Density, elastic constant C11 and transverse speed of sound of crystals that contain cobalt

Calculated values, MACE-MPA-0 in MACE 0.3.16: density, elastic constant C11 and transverse speed of sound for 11 crystals that contain cobalt, one row per crystal.

| crystal | density (g/cm³) | C11 (GPa) | transverse speed of sound (km/s) |
|---|---|---|---|
| GaFe3Co4 (P4/mmm) | 8.3 | 377.91 | 3.6 |
| Co4Rh (I4/mmm) | 9.6 | 360.82 | 3.3 |
| TaCo2Rh (P4/mmm) | 12.7 | 410.62 | 3.2 |
| ZrCoP (half-Heusler) | 6.5 | 282.53 | 3.1 |
| Co2NiPt (P4/mmm) | 12.5 | 326.29 | 3.0 |
| Al2Co2Cu (P3m1) | 5.9 | 195.68 | 2.9 |
| Co2NiRuSi8 (R3m) | 5.1 | 230.45 | 2.8 |
| NbCo4W (F-43m) | 11.5 | 345.19 | 2.7 |
| CoMoGe (P-62m) | 9.5 | 288.83 | 2.7 |
| Fe2Co4SiPb (R-3m) | 9.5 | 318.35 | 2.6 |
| TiCo2Sn (Heusler) | 8.5 | 192.68 | 2.5 |

- The elastic constant C11 and the density tend to rise together in this table, although a few rows break the pattern.
- Compare GaFe3Co4 and Co2NiPt. The elastic constant C11 of GaFe3Co4 is higher (377.91 GPa against 326.29 GPa), and still its density is lower (8.3 g/cm³ against 12.5 g/cm³).
- The density runs from 5.1 g/cm³ for Co2NiRuSi8 up to 12.7 g/cm³ for TaCo2Rh.